### Maximum atomic spin moment and gap between filled and empty levels in point defects in crystals that contain oxygen

This table covers 12 point defects in crystals that contain oxygen. Its columns hold the maximum atomic spin moment and gap between filled and empty levels, which we obtain from PBEsol calculations in VASP. PBE supplies the relaxed structures on which these calculations rest.

```
crystal     crystal structure                                      defect  max. spin moment of an atom (μB)  gap between filled and empty levels (eV)
HfGeO4                 I4_1/a                Ge vacancy, cell of 23 atoms                               0.6                                      0.27
SiO2                       P1                   B-doped, cell of 24 atoms                               0.3                                      0.30
SiGe3O8                  P2/m                                     6.25% N                               0.5                                      0.35
BiPO5                      Cc                  Ge-doped, cell of 42 atoms                               0.2                                      0.10
Li2NbBiO6                 R-3                  Sn-doped, cell of 40 atoms                               0.1                                      0.00
Cs2BiSbO4                  C2                                     6.25% N                               0.3                                      0.38
Sc2Si2O7                 C2/m                  Sb-doped, cell of 33 atoms                               0.2                                      0.54
YTaO4                    P2/c                                     6.25% N                               0.4                                      0.67
Zn2Al3InO8                 Cm  Al vacancy (site 2 of 3), cell of 27 atoms                               0.4                                      0.00
Li2MgMn3O8               R-3m            H interstitial, cell of 29 atoms                               2.7                                      0.00
Na2SeO4                  Fddd           Na interstitial, cell of 29 atoms                               0.3                                      0.42
HfSiO4                  F-43m                  Ag-doped, cell of 24 atoms                               0.2                                      0.00
```

In this table, the gap between filled and empty levels and the maximum atomic spin moment show no clear relation.